Point defects in crystals that contain oxygen: gap between filled and empty levels, maximum shift of a host atom and outward shift of the neighbours

Here, 8 point defects in crystals that contain oxygen are listed with their gap between filled and empty levels, maximum shift of a host atom and outward shift of the neighbours. Each value was computed with r2SCAN in VASP.

```
crystal,crystal structure,defect,gap between filled and empty levels (eV),max. shift of a host atom (Å),mean outward shift of neighbours (Å)
MgSiO3,R3c,"Si-on-Mg antisite, cell of 40 atoms",2.77,0.211,0.057
ZrO2,P4_2/nmc,"O vacancy, cell of 23 atoms",1.33,0.086,-0.058
ThSO,P4/nmm,"O vacancy, cell of 23 atoms",0.54,0.048,0.046
BaCaTi2O6,Amm2,"Ti vacancy, cell of 29 atoms",2.01,1.427,-0.131
Si2GeSnO8,Cmm2,"O vacancy (next to 1 Ge, 1 Si and 1 Sn), cell of 23 atoms",2.43,0.395,-0.086
Mg5ZnO6,P31m,"Mg vacancy (site 1 of 2), cell of 35 atoms",0.00,0.263,0.218
SiCO4,P2_1,"O vacancy (site 2 of 4), cell of 23 atoms",6.18,0.514,-0.301
LuAl3O6,R3,"Al vacancy (site 2 of 3), cell of 39 atoms",0.00,0.305,0.201
```

A mean gap between filled and empty levels of 3.79 eV is found for the 3 crystals that contain silicon. The remaining crystals give a mean of 0.78 eV. When the gap between filled and empty levels is larger, the outward shift of the neighbours is usually smaller. Comparing the Si-on-Mg antisite in MgSiO3 and the O vacancy in ZrO2 shows an exception. The gap between filled and empty levels is larger for the Si-on-Mg antisite in MgSiO3 (2.77 eV) than for the O vacancy in ZrO2 (1.33 eV). The outward shift of the neighbours, however, is larger for the Si-on-Mg antisite in MgSiO3 (0.057 Å) than for the O vacancy in ZrO2 (-0.058 Å).